Computed outward shift of the neighbours and maximum gap near the Fermi level for point defects in crystals that contain scandium

Here we look at 9 point defects in crystals that contain scandium. For each one, r2SCAN calculations in VASP gave the outward shift of the neighbours and maximum gap near the Fermi level shown in the table.

```
crystal,crystal structure,defect,mean outward shift of neighbours (Å),max. gap near the Fermi level (eV)
YSc2N3,P2/m,"Y-on-Sc antisite (site 1 of 3), cell of 24 atoms",0.060,0.39
Sc3AlN4,P2/m,"N vacancy (site 5 of 6), cell of 31 atoms",0.059,0.45
Y2Sc3N5,C2/m,"N-on-Sc antisite (site 2 of 2), cell of 30 atoms",0.153,0.64
YSc4Al2N7,Cm,"Y-on-Sc antisite (site 2 of 4), cell of 42 atoms",0.082,0.77
ScAl2InO6,R3,"Al vacancy (site 1 of 2), cell of 39 atoms",0.181,3.39
ScAsO4,I4_1/amd,"O vacancy, cell of 35 atoms",-0.249,3.60
MgScGaO4,R3m,"Sc-on-Mg antisite, cell of 28 atoms",0.009,3.73
Y2ScAlO6,R-3,"Y vacancy, cell of 39 atoms",0.183,4.55
ScAlO3,R32,"Sc-on-Al antisite, cell of 40 atoms",0.127,4.93
```

Start with the extremes: the maximum gap near the Fermi level is largest for the Sc-on-Al antisite in ScAlO3, at 4.93 eV, and smallest for the Y-on-Sc antisite in YSc2N3, at 0.39 eV. In this table, maximum gap near the Fermi level and outward shift of the neighbours show no clear relation.